### Density of states near the Fermi level, net spin moment per atom and Fermi velocity for a set of crystals of two elements

For 7 crystals of two elements, the table gives density of states near the Fermi level, net spin moment per atom and Fermi velocity as calculated with SCAN in VASP. These calculations use structures previously relaxed with PBE.

```
crystal   structure  DOS within 0.2 eV of the Fermi level (states/eV per atom)  net moment per atom (μB)  mean Fermi velocity (×10⁵ m/s)
Mn3Pt    Cu3Au type                                                      1.069                     2.421                           2.983
CrSi       P6_3/mmc                                                      0.311                     1.024                           2.658
CrSi      CsCl type                                                      0.632                     0.959                           3.584
CoRu           C2/m                                                      1.039                     0.859                           3.141
Ni3Pt         P-6m2                                                      0.762                     0.711                           3.756
NiPt           R-3m                                                      0.381                     0.590                           7.649
NiCu           R-3m                                                      0.788                     0.329                           3.749
```

The Fermi velocity mostly falls as the net spin moment per atom rises: a larger net spin moment per atom tends to mean a lower Fermi velocity. One exception is Mn3Pt. Its net spin moment per atom is larger than that of CrSi (P6_3/mmc), 2.421 μB against 1.024 μB, but its Fermi velocity is higher, 2.983 ×10⁵ m/s against 2.658 ×10⁵ m/s. The mean net spin moment per atom is 0.543 μB among the 3 crystals that contain nickel and 1.316 μB among the rest.